## Films that contain titanium and their work function, mean nearest-neighbour distance and net spin moment per atom

So far, 6 films that contain titanium have been calculated with r2SCAN in the unnamed code, and their work function, mean nearest-neighbour distance and net spin moment per atom are listed in the table.

```
crystal            crystal structure                     film  work function (eV)  mean nearest-neighbour distance (Å)  net moment per atom (μB)
ZrTiAg(001)                        –  12 Å, Ti at the surface               4.042                                 2.90                     0.687
Ti2Al3(111)                        –  12 Å, Ti at the surface               4.388                                 2.78                     0.527
TiAlAg2(110)                  P4/mmm                    6.3 Å               4.280                                 2.73                     0.385
Ti2TaVSi4(010)                     –   10 Å, V at the surface               4.208                                 2.46                     0.307
Zr13Ti2O10(10-11)                  –  12 Å, Ti at the surface               2.950                                 2.17                     0.082
TiTa3NbC5(100)                     –   9 Å, Ti at the surface               3.981                                 2.09                     0.064
```

Sorted by mean nearest-neighbour distance, the crystals fall in exactly the same order as sorted by net spin moment per atom. Ranked by net spin moment per atom, ZrTiAg(001) stands at the top with 0.687 μB and TiTa3NbC5(100) at the bottom with 0.064 μB.